Consider 6 sheets that contain zirconium. For each of them, mean nearest-neighbour distance, layer spacing, energy above the bulk and band gap were calculated with vdW-DF-C09, using SIESTA, and the results are collected in the table.

```
crystal     mean nearest-neighbour distance (Å)  layer spacing (Å)  energy above the bulk (J/m²)  band gap (eV)
ZrNCl                                      2.33             9.1446                         0.310            1.7
ZrHf2Se6                                   2.67             6.0709                         0.427            0.4
ZrHf2Se3S3                                 2.58             5.9338                         0.445            0.5
ZrTeSe                                     2.76             6.4021                         0.448            0.0
ZrSeS                                      2.60             5.8986                         0.459            0.5
ZrHf2S6                                    2.54             5.7090                         0.470            0.9
```

Of all entries, ZrNCl shows the largest band gap (1.7 eV), while ZrTeSe shows the smallest (0.0 eV). Mean nearest-neighbour distance and band gap tend to move in opposite directions here, a larger mean nearest-neighbour distance mostly coming with a smaller band gap.